Calculations with PW91 in SIESTA were carried out for 14 crystals that contain palladium. The table lists the resulting density of states near the Fermi level, Fermi velocity, degree of spin polarisation near the Fermi level and maximum atomic spin moment. Before these calculations, all structures were relaxed with PBE.

| crystal | structure | DOS within 0.2 eV of the Fermi level (states/eV per atom) | mean Fermi velocity (×10⁵ m/s) | degree of spin polarisation (%) | max. spin moment of an atom (μB) |
|---|---|---|---|---|---|
| CoPdRu2 | P4/mmm | 1.4 | 3.277 | 6.3 | 1.16 |
| FeNiPdIr | Pmmm | 0.9 | 3.397 | 6.5 | 3.10 |
| MnPd2Sb | Heusler | 0.4 | 6.005 | 12.6 | 4.08 |
| Fe2CoPd | P4/mmm | 0.6 | 3.553 | 55.8 | 2.98 |
| FeCoNiPd | Pmmm | 0.8 | 3.461 | 61.6 | 2.93 |
| MnFeNiPd | Pmmm | 1.0 | 3.257 | 63.1 | 3.55 |
| FeCo2Pd | P4mm | 0.9 | 3.346 | 63.9 | 2.85 |
| MnFePd2 | Pmmm | 0.8 | 3.655 | 64.3 | 3.99 |
| Mn2CoPd | P4/mmm | 0.4 | 3.544 | 65.4 | 3.67 |
| CoNi2Pd | P4/mmm | 1.2 | 2.966 | 69.3 | 1.84 |
| FeCoPd2 | Pmmm | 1.0 | 2.722 | 72.5 | 3.12 |
| FePd | WC type | 1.0 | 3.196 | 72.9 | 2.96 |
| Ni3Pd | Fm-3m | 1.6 | 2.218 | 75.5 | 0.70 |
| Ni3Pd | Cmmm | 1.7 | 2.374 | 81.0 | 0.74 |

The mean density of states near the Fermi level was 0.7 states/eV per atom among the 4 crystals that contain manganese and 1.1 states/eV per atom among the rest. A higher density of states near the Fermi level mostly went together with a lower Fermi velocity. The trend did not hold for CoPdRu2 compared with FeCoPd2. Although CoPdRu2 had the higher density of states near the Fermi level (1.4 states/eV per atom versus 1.0 states/eV per atom), its Fermi velocity (3.277 ×10⁵ m/s) was higher than that of FeCoPd2 (2.722 ×10⁵ m/s).